### Computed electron mean free path at 300 K and minimum optical phonon frequency, crystals that contain tungsten

Below are 8 crystals that contain tungsten with their electron mean free path at 300 K and minimum optical phonon frequency, all calculated with r2SCAN using the unnamed plane-wave code.

| crystal | structure | electron mean free path at 300 K (nm) | min. optical phonon at Γ (cm⁻¹) |
|---|---|---|---|
| VWC2 | P-6m2 | 2.06 | 190.0 |
| TaNbRuW | F-43m | 16.11 | 150.1 |
| NbW2C3 | P-6m2 | 6.17 | 132.9 |
| AgW3 | Cu3Au type | 7.28 | 137.2 |
| TaWC | P3m1 | 9.56 | 137.8 |
| TiWC2 | P-6m2 | 1.91 | 255.8 |
| TaW2 | I4/mmm | 25.30 | 162.1 |
| TiTaRuW | F-43m | 12.97 | 158.9 |

TaW2 has the longest electron mean free path at 300 K in the table, 25.30 nm. TiWC2 has the shortest electron mean free path at 300 K, 1.91 nm. Sorting by electron mean free path at 300 K does not sort the crystals by minimum optical phonon frequency in any clear way.